Calculated Debye temperature and bulk modulus for 13 crystals that contain copper (MACE-MPA-0, MACE 0.3.16). Mean atomic masses were taken from the formulae and are not outputs of the runs.

\begin{tabular}{lrrrr}
\hline
crystal & structure & elastic Debye temperature (K) & bulk modulus (GPa) & mean atomic mass (u) \\
\hline
Cu2GeSnO6 & R3 & 427 & 176.4 & 41 \\
Mg2ZnCuO4 & Amm2 & 379 & 106.8 & 30 \\
AlCu2Pt & I-4m2 & 309 & 158.5 & 87 \\
AlCuTe2 & Ama2 & 217 & 48.0 & 86 \\
Zn4Cd3CuO8 & Cm & 295 & 105.9 & 49 \\
AlCuO2 & R3m & 403 & 111.5 & 31 \\
Al2Co3Ni2Cu3 & Pm & 433 & 156.0 & 54 \\
CaCuO2 & P4/mmm & 554 & 126.1 & 34 \\
Li4FeCuO4 & P2/m & 535 & 76.1 & 21 \\
InCuAu2 & Pmmm & 146 & 105.0 & 143 \\
NiCu2Ag & P4/mmm & 322 & 129.1 & 73 \\
CoCuPt & I4mm & 341 & 174.9 & 106 \\
FeNiCuPd & Pmm2 & 394 & 168.9 & 71 \\
\hline
\end{tabular}

The mean atomic mass broadly runs against the Debye temperature: a higher Debye temperature usually comes with a lower mean atomic mass. Al2Co3Ni2Cu3 goes against this: its Debye temperature is higher than that of Mg2ZnCuO4 (433 K against 379 K), yet its mean atomic mass of 54 u is higher than the 30 u of Mg2ZnCuO4. CoCuPt and Zn4Cd3CuO8 also go against the trend. CoCuPt has the higher Debye temperature (341 K against 295 K), yet its mean atomic mass is higher (106 u against 49 u). Of all entries, CaCuO2 shows the highest Debye temperature (554 K) and InCuAu2 the lowest (146 K). Mean Debye temperature: 432 K for the 6 crystals that contain oxygen, 309 K for the rest.

Whether every crystal here can be made is not something these calculations show. Some are purely on paper.